## Calculated values: substitution energy and distance to the site's neighbours of aluminium-doped crystals

For 7 aluminium-doped crystals I calculated substitution energy and distance to the site's neighbours with LDA. The runs were done in CP2K, and the results are in the table.

```json
[
  {"crystal": "SnC7", "crystal structure": "P-43m", "defect": "Al-doped, cell of 32 atoms", "substitution energy (eV)": -3.69, "mean distance to neighbours (Å)": 1.81},
  {"crystal": "PbO2", "crystal structure": "Pnma", "defect": "Al-doped, cell of 24 atoms", "substitution energy (eV)": -2.87, "mean distance to neighbours (Å)": 2.07},
  {"crystal": "CdZnS2", "crystal structure": "P-4m2", "defect": "Al-doped, cell of 32 atoms", "substitution energy (eV)": -0.08, "mean distance to neighbours (Å)": 2.28},
  {"crystal": "ZnCu2GeSe4", "crystal structure": "I-4", "defect": "Al-doped, cell of 32 atoms", "substitution energy (eV)": -0.01, "mean distance to neighbours (Å)": 2.41},
  {"crystal": "MgCdS2", "crystal structure": "R-3m", "defect": "Al-doped, cell of 28 atoms", "substitution energy (eV)": -0.59, "mean distance to neighbours (Å)": 2.49},
  {"crystal": "ZrNiSn", "crystal structure": "I-4m2", "defect": "Al-doped, −1% biaxial strain in the (001) plane, cell of 24 atoms", "substitution energy (eV)": 1.00, "mean distance to neighbours (Å)": 2.55},
  {"crystal": "Si2Ge3Sn5", "crystal structure": "R3m", "defect": "Al-doped, cell of 30 atoms", "substitution energy (eV)": 0.07, "mean distance to neighbours (Å)": 2.58}
]
```

- The largest distance to the site's neighbours in the table belongs to Al-doped Si2Ge3Sn5 (2.58 Å), the smallest to Al-doped SnC7 (1.81 Å).
- There is a positive tendency between distance to the site's neighbours and substitution energy. Where the distance to the site's neighbours is larger, the substitution energy is mostly higher too.
- The tendency breaks for Al-doped MgCdS2 and Al-doped CdZnS2. Although the distance to the site's neighbours of Al-doped MgCdS2 (2.49 Å) is larger than that of Al-doped CdZnS2 (2.28 Å), the substitution energy of Al-doped MgCdS2 (-0.59 eV) is lower than that of Al-doped CdZnS2 (-0.08 eV).

All defects are neutral. Energies refer to atoms exchanged with the pure elements.